### Results for crystals that contain cadmium: Debye temperature and bulk modulus

Scope: 6 crystals that contain cadmium. Quantities: Debye temperature and bulk modulus. All were calculated with MACE-MPA-0 in MACE 0.3.16.

| crystal | structure | elastic Debye temperature (K) | bulk modulus (GPa) |
|---|---|---|---|
| CdHg2Se3 | P3m1 | 148 | 39.02 |
| Mg2ZnCdAgAu | P3m1 | 168 | 59.09 |
| Mn2CdSe2S | Imm2 | 191 | 43.95 |
| CdS | wurtzite | 203 | 51.12 |
| Zn3CdSe2S2 | Cmm2 | 265 | 57.17 |
| MgCdSi2As2P2 | C2 | 317 | 74.20 |

- MgCdSi2As2P2 has the highest bulk modulus in the table, at 74.20 GPa. CdHg2Se3 has the lowest, at 39.02 GPa.
- In most cases, a higher bulk modulus goes with a higher Debye temperature.
- Compare Mg2ZnCdAgAu and CdS. Bulk modulus: 59.09 GPa and 51.12 GPa. Debye temperature: 168 K and 203 K. So Mg2ZnCdAgAu has the higher bulk modulus but the lower Debye temperature.
- The 3 crystals that contain selenium have a mean bulk modulus of 46.71 GPa. The others average 61.47 GPa.